Crystals of space group F-43m: phonon-limited electron mobility at 300 K, volume per atom, minimum direct gap and formation energy

Calculations with r2SCAN in VASP supplied the phonon-limited electron mobility at 300 K, volume per atom, minimum direct gap and formation energy for the 8 crystals of space group F-43m listed here. The mobility also draws on other calculations: HSE06 bands from VASP, and GGA electron–phonon couplings from Quantum ESPRESSO.

\begin{tabular}{lrrrr}
\hline
crystal & electron mobility at 300 K (cm²/(V s)) & volume per atom (Å³) & minimum direct gap (eV) & formation energy (eV/atom) \\
\hline
HfAl2Ru & 355 & 15.6 & 0.3 & -0.5626 \\
LiTiAlPd & 36 & 14.4 & 1.3 & -0.6231 \\
MgZrTlIr & 41 & 18.3 & 1.3 & -0.3352 \\
MgZrAlIr & 29 & 16.5 & 1.7 & -0.7517 \\
LiHfAlPd & 65 & 15.5 & 1.6 & -0.6548 \\
MgZrInIr & 42 & 17.9 & 1.5 & -0.5961 \\
LiZrAlPd & 70 & 15.9 & 1.3 & -0.6877 \\
TiAl2Ru & 225 & 14.3 & 0.6 & -0.6396 \\
\hline
\end{tabular}

The phonon-limited electron mobility at 300 K ranges from 29 cm²/(V s) for MgZrAlIr to 355 cm²/(V s) for HfAl2Ru. Crystals with a larger minimum direct gap tend, on the whole, to have a lower phonon-limited electron mobility at 300 K. One departure from the rule concerns LiHfAlPd and LiTiAlPd. Although LiHfAlPd has the larger minimum direct gap (1.6 eV, compared with 1.3 eV), its phonon-limited electron mobility at 300 K of 65 cm²/(V s) is higher than the 36 cm²/(V s) of LiTiAlPd. The sequence LiTiAlPd 36 cm²/(V s), LiZrAlPd 70 cm²/(V s), LiHfAlPd 65 cm²/(V s) exchanges one element for the next one down its group, but the phonon-limited electron mobility at 300 K changes direction along the way. A mean phonon-limited electron mobility at 300 K of 46 cm²/(V s) is found for the 4 entries that contain zirconium, compared with 170 cm²/(V s) for the rest.